The table below lists the density, elastic constant C11 and elastic constant C12 of 8 crystals of space group P4/mmm, calculated with PET-OMat-S in UPET 0.3.1.

```
crystal,density (g/cm³),C11 (GPa),C12 (GPa)
TiAgIr2,14.8,315.8,148.6
InCo6BiN2,9.8,252.1,117.6
LaAl2BiO6,7.5,315.1,127.5
Mn6AlNiC2,6.6,270.0,36.9
La3ScAl2O9,6.1,323.2,99.8
Ge2TeS,5.3,90.9,55.0
Al2Cu,4.0,174.2,25.6
KLaSn2S6,4.0,74.4,50.6
```

The elastic constant C12 ranges from 25.6 GPa for Al2Cu to 148.6 GPa for TiAgIr2. The density and the elastic constant C12 tend to increase together: crystals with a higher density mostly show a higher elastic constant C12. Compared with Ge2TeS, Mn6AlNiC2 has the higher density (6.6 g/cm³ against 5.3 g/cm³) and nevertheless the lower elastic constant C12 (36.9 GPa against 55.0 GPa), contrary to the tendency.